For this report I calculated the volume per atom, Young's modulus, Debye temperature and Poisson's ratio of 12 crystals that contain platinum, using SevenNet-l3i5 in SevenNet, and the results are gathered in the table below.

| crystal | structure | volume per atom (Å³) | Young's modulus (GPa) | elastic Debye temperature (K) | Poisson's ratio |
|---|---|---|---|---|---|
| CoCu3Pt3 | Imm2 | 13.48 | 104.40 | 224.85 | 0.42 |
| CoNi2Pt | Pmmm | 12.21 | 212.59 | 363.39 | 0.35 |
| ZnCoPdPt | Pmm2 | 14.27 | 105.20 | 243.43 | 0.37 |
| MnPtGe | P6_3/mmc | 15.28 | 39.27 | 147.50 | 0.44 |
| Nb3AlPtMo3 | R3 | 16.61 | 190.09 | 350.94 | 0.35 |
| MnFeNiPt | Pmmm | 12.68 | 147.98 | 308.14 | 0.34 |
| SrZnPt | Ima2 | 22.63 | 46.24 | 166.88 | 0.37 |
| AuPt | WC type | 16.86 | 122.65 | 198.18 | 0.40 |
| FeNi2Pt | Pmm2 | 12.46 | 191.30 | 349.05 | 0.33 |
| Ni5Pt | C2/m | 11.84 | 186.24 | 360.78 | 0.35 |
| Cu3Pt | Cu3Au type | 12.91 | 161.31 | 313.83 | 0.34 |
| CoNiPt6 | P4/mmm | 14.65 | 212.96 | 284.33 | 0.35 |

Broadly speaking, the Young's modulus and the Debye temperature rise together, though there are some exceptions. CoNiPt6 goes against this. Its Young's modulus is higher than that of Ni5Pt (212.96 GPa against 186.24 GPa), yet its Debye temperature is lower (284.33 K against 360.78 K).